# Work function and density of states near the Fermi level of films with (110) faces

With optB88-vdW in CP2K 2026.2, the work function and density of states near the Fermi level were calculated for 19 films with (110) faces. The table collects the results. Before these calculations, the crystal structures had been relaxed with r2SCAN.

```
crystal       crystal structure    film  work function (eV)  DOS within 0.2 eV of the Fermi level (states/eV per atom)
La2GaIn(110)             P4/mmm  10.7 Å               3.133                                                       0.91
HfTiCN(110)              P4/mmm   6.6 Å               3.316                                                       0.31
NbO(110)                  Pm-3m   9.9 Å               3.418                                                       0.62
LaIrP(110)               I4_1md   5.8 Å               3.463                                                       0.50
TiMoN(110)               I4_1md   4.4 Å               3.879                                                       0.96
Nb2Mo3(110)                C2/m  12.7 Å               4.254                                                       0.81
In2Ir(110)         antifluorite   4.5 Å               4.476                                                       0.60
WMoSi4(110)              P4/mmm   6.8 Å               4.535                                                       0.62
MgNbPt2(110)             P4/mmm   4.0 Å               4.536                                                       0.83
NbRh(110)                P4/mmm   8.0 Å               4.584                                                       1.18
AlPd(110)                 P2_13   6.9 Å               4.593                                                       0.44
TiRu2Si(110)            Heusler   6.3 Å               4.670                                                       0.61
V2In(110)                I4/mmm   8.9 Å               4.695                                                       1.12
NbAlRu2(110)            Heusler   8.7 Å               4.809                                                       0.57
Nb8In(110)               I4/mmm   6.9 Å               4.844                                                       1.41
WMo2(110)                I4/mmm  11.1 Å               4.896                                                       0.77
TiSi2(110)                 Fddd   6.2 Å               5.076                                                       0.48
Al2RhIr(110)             P4/mmm   6.3 Å               5.189                                                       0.47
Ir(110)                     fcc  12.2 Å               5.325                                                       1.28
```

The largest work function in the table belongs to Ir(110), at 5.325 eV, and the smallest to La2GaIn(110), at 3.133 eV. Sorting the entries by work function does not put them in any recognisable order of density of states near the Fermi level.